**A table of chlorine vacancies and their maximum gap near the Fermi level, maximum atomic spin moment and defect formation energy**

This table collects 7 chlorine vacancies together with their maximum gap near the Fermi level, maximum atomic spin moment and defect formation energy. The values come from calculations with r2SCAN, run in GPAW 26.7.0.

```
crystal    crystal structure                                      defect  max. gap near the Fermi level (eV)  max. spin moment of an atom (μB)  defect formation energy (eV)
CsRbPdCl6              F-43m                Cl vacancy, cell of 35 atoms                                 0.8                             0.500                          1.15
Na3BrCl2              I4/mmm                Cl vacancy, cell of 29 atoms                                 3.9                             0.018                          4.95
K2BrCl                P4/mmm                Cl vacancy, cell of 31 atoms                                 4.0                             0.010                          4.90
Ca3AsCl3               Pm-3m                Cl vacancy, cell of 27 atoms                                 1.3                             0.020                          4.92
CaCl2               fluorite                Cl vacancy, cell of 23 atoms                                 4.2                             0.024                          4.69
PbCl2               fluorite                Cl vacancy, cell of 23 atoms                                 3.0                             0.037                          3.64
KFeCl4                P2_1/c  Cl vacancy (site 2 of 4), cell of 23 atoms                                 1.7                             3.852                          1.78
```

The defect formation energy and the maximum atomic spin moment tend to move in opposite directions: where the defect formation energy is higher, the maximum atomic spin moment is mostly smaller. The trend is not followed by the Cl vacancy in Na3BrCl2 and the Cl vacancy in K2BrCl. The defect formation energy of the Cl vacancy in Na3BrCl2 is higher (4.95 eV, against 4.90 eV for the Cl vacancy in K2BrCl), while the maximum atomic spin moment of the Cl vacancy in Na3BrCl2, at 0.018 μB, is larger than the 0.010 μB of the Cl vacancy in K2BrCl. Of all the crystals in the table, the Cl vacancy in Na3BrCl2 has the highest defect formation energy, 4.95 eV, and the Cl vacancy in CsRbPdCl6 has the lowest, 1.15 eV.

The defects are neutral. Their energies assume that atoms are exchanged with the pure elements.